This table covers 8 crystals of space group P3_212. The columns give lattice parameter c, formation energy and volume per atom, calculated with r2SCAN using VASP.

| crystal | c (Å) | formation energy (eV/atom) | volume per atom (Å³) |
|---|---|---|---|
| AlMoSi | 6.5805 | −0.408 | 14.2 |
| TiTaSi | 6.9935 | −0.407 | 15.9 |
| HfTaSi | 7.1799 | −0.302 | 17.6 |
| TaSiGe | 6.6524 | −0.295 | 15.2 |
| AlMoGe | 6.6755 | −0.272 | 14.9 |
| MoSiGe | 6.6794 | −0.212 | 14.2 |
| WSiGe | 6.7019 | 0.027 | 14.2 |
| TaSiC | 5.8866 | 0.440 | 12.0 |

On the whole, the volume per atom follows the lattice parameter c upward. The tendency does not hold for WSiGe and TaSiGe. WSiGe has a larger lattice parameter c (6.7019 Å vs. 6.6524 Å). Its volume per atom is nonetheless smaller (14.2 Å³ vs. 15.2 Å³). HfTaSi has the largest lattice parameter c in the table, at 7.1799 Å. TaSiC has the smallest, at 5.8866 Å.